We calculate the density and lattice parameter a of 10 crystals of space group I-4m2 that contain arsenic with PW91, using GPAW, and collect the results in the table below.

| crystal | density (g/cm³) | a (Å) |
|---|---|---|
| Al2InSb2As | 4.58 | 4.368 |
| AlIn2As3 | 4.89 | 4.255 |
| Al3As2N | 3.73 | 3.760 |
| In3SbAs2 | 5.42 | 4.471 |
| Al3As2P | 3.21 | 3.998 |
| Al3SbAs2 | 3.82 | 4.167 |
| In3As2P | 5.14 | 4.311 |
| Ga3As2P | 4.70 | 4.024 |
| Al2GaSb2As | 4.43 | 4.284 |
| Ga3SbAs2 | 5.15 | 4.184 |

The lattice parameter a and the density tend to move together: where the lattice parameter a is larger, the density is usually higher too. A case that does not fit is the comparison of Al2InSb2As (lattice parameter a 4.368 Å, density 4.58 g/cm³) with Ga3SbAs2 (lattice parameter a 4.184 Å, density 5.15 g/cm³), where the larger lattice parameter a is accompanied by a lower density. For the 4 crystals that contain indium, the mean lattice parameter a is 4.351 Å, compared with 4.069 Å for the rest. Going down the group in the series Al3SbAs2 4.167 Å, Ga3SbAs2 4.184 Å, In3SbAs2 4.471 Å, we see the lattice parameter a increase step by step. The lattice parameter a spans from 3.760 Å for Al3As2N to 4.471 Å for In3SbAs2.